## Computed electron affinity and band gap of selected films with (10-10) faces

The table lists the electron affinity and band gap of 6 films with (10-10) faces, calculated with r2SCAN in GPAW.

```
crystal,crystal structure,film,electron affinity (eV),band gap (eV)
SiC(10-10),wurtzite,"13.4 Å, H-capped",2.1,3.0
AlN(10-10),wurtzite,10.8 Å,2.6,3.2
AlP(10-10),wurtzite,16.7 Å,3.7,2.2
BN(10-10),wurtzite,8.8 Å,2.3,4.3
SiGe(10-10),wurtzite,"13.6 Å, H-capped",3.5,0.9
ZnSe(10-10),wurtzite,3.5 Å,3.1,2.8
```

Of the crystals listed, BN(10-10) has the largest band gap, at 4.3 eV, and SiGe(10-10) the smallest, at 0.9 eV. The electron affinity and the band gap tend to move in opposite directions, a larger electron affinity usually being accompanied by a smaller band gap. One departure from this is found for AlN(10-10) compared with SiC(10-10). The electron affinity is larger for AlN(10-10) (2.6 eV against 2.1 eV), but the band gap is larger (3.2 eV against 3.0 eV).